The table below lists maximum shift of a host atom and defect formation energy for 8 point defects in crystals that contain aluminium. All values are calculated, using r2SCAN in the unnamed code.

| crystal | crystal structure | defect | max. shift of a host atom (Å) | defect formation energy (eV) |
|---|---|---|---|---|
| Al2Cu | antifluorite | Al vacancy, cell of 47 atoms | 0.026 | 2.046 |
| Ti4Al2WC3 | R3m | Al vacancy (next to 6 Al and 6 Ti), cell of 39 atoms | 0.034 | 3.186 |
| AlAs | wurtzite | Al vacancy, cell of 71 atoms | 0.088 | 4.497 |
| AlGa2In5Sb8 | Amm2 | In-on-Sb antisite (next to 2 Ga and 2 In), cell of 32 atoms | 0.119 | 1.443 |
| Al3Fe5 | Im-3m | Fe vacancy (next to 8 Fe), cell of 31 atoms | 0.261 | 1.505 |
| Al6InSb7 | R3m | Al vacancy (site 6 of 6), cell of 41 atoms | 0.262 | 3.035 |
| HfAl2 | P6_3/mmc | B interstitial, cell of 37 atoms | 0.560 | 2.405 |
| AlP | NiAs type | P interstitial, cell of 49 atoms | 1.232 | 2.634 |

There is no clear trend between defect formation energy and maximum shift of a host atom in these crystals. The maximum shift of a host atom ranges from 0.026 Å for the Al vacancy in Al2Cu to 1.232 Å for the P interstitial in AlP.

These are neutral defects. Their energies count atoms as exchanged with the pure elements.